The table lists lattice parameter a, density and formation energy for 10 crystals of space group P6_322. All values were calculated with PBE in VASP 6.6.1.

| crystal | a (Å) | density (g/cm³) | formation energy (eV/atom) |
|---|---|---|---|
| Cu3N | 4.8045 | 7.548 | 0.42 |
| Cu5W | 4.5180 | 10.853 | 0.34 |
| Ni3C | 4.5844 | 7.915 | 0.03 |
| Ni3N | 4.6184 | 7.941 | 0.03 |
| CrAl5 | 4.8290 | 3.509 | -0.10 |
| Ni3P | 5.2610 | 6.902 | -0.17 |
| Al5Mo | 4.9120 | 4.129 | -0.25 |
| Zr3Se | 6.1189 | 6.204 | -0.41 |
| Zr3S | 5.9126 | 5.828 | -0.76 |
| Zr3O | 5.6528 | 6.662 | -1.40 |

Cu5W has the highest density in the table, at 10.853 g/cm³. CrAl5 has the lowest, at 3.509 g/cm³. Where the lattice parameter a is larger, the density is usually lower. The trend is not followed by Zr3Se and CrAl5. The lattice parameter a of Zr3Se is larger (6.1189 Å, against 4.8290 Å for CrAl5), while the density of Zr3Se, at 6.204 g/cm³, is higher than the 3.509 g/cm³ of CrAl5. For Cu3N and CrAl5, the lattice parameter a is nearly identical (4.8045 Å, 4.8290 Å), while the density is clearly different (7.548 g/cm³, 3.509 g/cm³). Going down a group in the series Zr3O 6.662 g/cm³, Zr3S 5.828 g/cm³, Zr3Se 6.204 g/cm³, the density does not change in one direction only.